### Films that contain phosphorus: electron affinity, ionisation energy and minimum direct gap

What follows are the calculated electron affinity, ionisation energy and minimum direct gap of 9 films that contain phosphorus. The method was r2SCAN, and the program was GPAW. The geometries used here were relaxed in advance with PBE.

```
crystal               crystal structure                    film  electron affinity (eV)  ionisation energy (eV)  minimum direct gap (eV)
AlGaSbP(11-20)                        –  8 Å, Sb at the surface                     3.8                    5.31                      1.5
AlP(11-20)                     wurtzite                  11.7 Å                     3.8                    6.04                      2.2
GaAlP2(11-20)                      P3m1                   9.7 Å                     3.9                    5.90                      2.3
AlGa2In3As3P3(10-10)               P31m                  18.5 Å                     3.9                    5.01                      1.1
InP(110)                              –   8 Å, P at the surface                     3.9                    5.46                      1.5
Ga3As2P(010)                       Imm2                  12.0 Å                     4.0                    5.29                      1.6
GaP(110)                    zinc blende                   5.8 Å                     4.9                    5.68                      1.1
Al4GaP5(100)                        I-4                   4.4 Å                     5.1                    5.98                      0.9
Al5As2P3(100)                      Imm2                   5.9 Å                     5.1                    5.67                      0.8
```

The ionisation energy spans a range from 5.01 eV for AlGa2In3As3P3(10-10) to 6.04 eV for AlP(11-20). For this set of crystals, the minimum direct gap does not track the ionisation energy. Crystals that contain arsenic number 3 here. They have a mean ionisation energy of 5.32 eV, while the others have one of 5.73 eV.